Results for crystals of space group P-6m2 that contain tellurium: lattice parameter a, minimum optical phonon frequency and elastic constant C33

Using the unnamed code with rVV10, I calculated the lattice parameter a, minimum optical phonon frequency and elastic constant C33 of 9 crystals of space group P-6m2 that contain tellurium, and these are the values.

```
crystal     a (Å)  min. optical phonon at Γ (cm⁻¹)  C33 (GPa)
TiMo3Te8     3.64                               15       45.0
TiMoTe4      3.69                               21       46.3
NbWTe4       3.67                               21       47.0
Ti3WTe8      3.75                               12       47.9
TaWTe4       3.67                               20       49.0
WMoTe4       3.60                               22       50.3
MoTeSe       3.47                               23       53.3
WMoTe2Se2    3.47                               22       53.3
NbFeTe2Se2   3.58                               14       60.1
```

The 3 crystals that contain selenium have a mean lattice parameter a of 3.51 Å, the others one of 3.67 Å. Crystals with a higher elastic constant C33 mostly have a smaller lattice parameter a. Ti3WTe8 and TiMo3Te8 go against this. Ti3WTe8 has the higher elastic constant C33 of the two (47.9 GPa against 45.0 GPa), but its lattice parameter a of 3.75 Å is larger than the 3.64 Å of TiMo3Te8.